Table of longitudinal speed of sound, Young's modulus and maximum zone-centre phonon frequency without LO shift for crystals of space group R3m

Below are 9 crystals of space group R3m. The longitudinal speed of sound, Young's modulus and maximum zone-centre phonon frequency without LO shift in the table come from PET-MAD-S 1.6 calculations run in UPET 0.3.1.

```
crystal     longitudinal speed of sound (km/s)  Young's modulus (GPa)  max. phonon at Γ, no LO shift (cm⁻¹)
TaSiC2                                    6.65                    274                                   785
Al3B2AsP4                                 7.86                    155                                   707
TiTa3C3                                   5.82                    343                                   692
MgSnCS                                    4.84                     65                                   672
GaIn4As2N3                                4.50                     77                                   619
HfNb2V2N5                                 6.67                    269                                   612
ZnSiBi2                                   3.16                     51                                   329
Mg5Te3Se2                                 4.07                     40                                   321
ZnHgSeS                                   3.62                     54                                   289
```

The extremes of the longitudinal speed of sound are Al3B2AsP4 at 7.86 km/s and ZnSiBi2 at 3.16 km/s. There is a tendency for the Young's modulus to be higher where the longitudinal speed of sound is higher. The trend breaks for Al3B2AsP4 and TiTa3C3. Although Al3B2AsP4 has the higher longitudinal speed of sound of the two (7.86 km/s and 5.82 km/s), its Young's modulus is lower, at 155 GPa against 343 GPa.